For 13 crystals of space group P4mm, the minimum direct gaps were calculated with r2SCAN in VASP 6.6.1. The values are given below. Relaxation of the structures had been done with rev-vdW-DF2 in advance. The column of mean atomic mass was obtained from the formula alone.

```
crystal,minimum direct gap (eV),mean atomic mass (u)
CaZnSnO3,0.9,45.4
MgCdSn2O4,0.9,54.8
CdSn5O6,1.2,66.8
CaCdSnO3,1.3,53.2
CdSnO2,1.3,65.8
Mg2CdSnO4,1.5,43.0
GeSn3O4,1.9,61.6
MgSn3O4,2.1,55.6
MgGe2Sn3O6,2.2,51.8
SnPbO2,2.2,89.5
MgPb2O3,2.3,81.1
PbTiO3,2.6,60.6
Ti2GePbO6,2.8,47.2
```

Averaged over the 10 crystals that contain tin, the minimum direct gap is 1.6 eV. Over the remaining crystals it is 2.6 eV. Sorting by the minimum direct gap gives no clear ordering of the mean atomic mass.